**Computed values for crystals of three elements: minimum direct gap, density and formation energy**

Calculations with PBE in VASP give the minimum direct gap, density and formation energy for each of the 9 crystals of three elements in the table.

| crystal | structure | minimum direct gap (eV) | density (g/cm³) | formation energy (eV/atom) |
|---|---|---|---|---|
| GeSnSe2 | Cm | 0.24 | 5.585 | -0.3226 |
| MoTeBr | F-43m | 0.42 | 6.525 | -0.3339 |
| Al2PCl | Pmn2_1 | 1.71 | 1.833 | -0.6130 |
| RbAgSe | I4/mmm | 1.80 | 3.551 | -0.6858 |
| Sr3SnSe | P3m1 | 0.65 | 3.756 | -0.8637 |
| YAgTe2 | P-42_1m | 0.92 | 6.263 | -0.9321 |
| Al5AsN4 | I-4 | 1.87 | 3.530 | -1.0070 |
| La2CdTe4 | I-42d | 0.51 | 6.556 | -1.1623 |
| TiGe3O8 | Immm | 1.59 | 5.439 | -1.9471 |

As a tendency, a higher density goes with a smaller minimum direct gap. A few crystals may depart from it. Compare La2CdTe4 with GeSnSe2: the density is higher for La2CdTe4 (6.556 g/cm³) than for GeSnSe2 (5.585 g/cm³), while the minimum direct gap of La2CdTe4 (0.51 eV) is larger than that of GeSnSe2 (0.24 eV). This is an exception to the tendency. Averaged over the 3 crystals that contain tellurium, the density comes to 6.448 g/cm³, compared with 3.949 g/cm³ for the rest.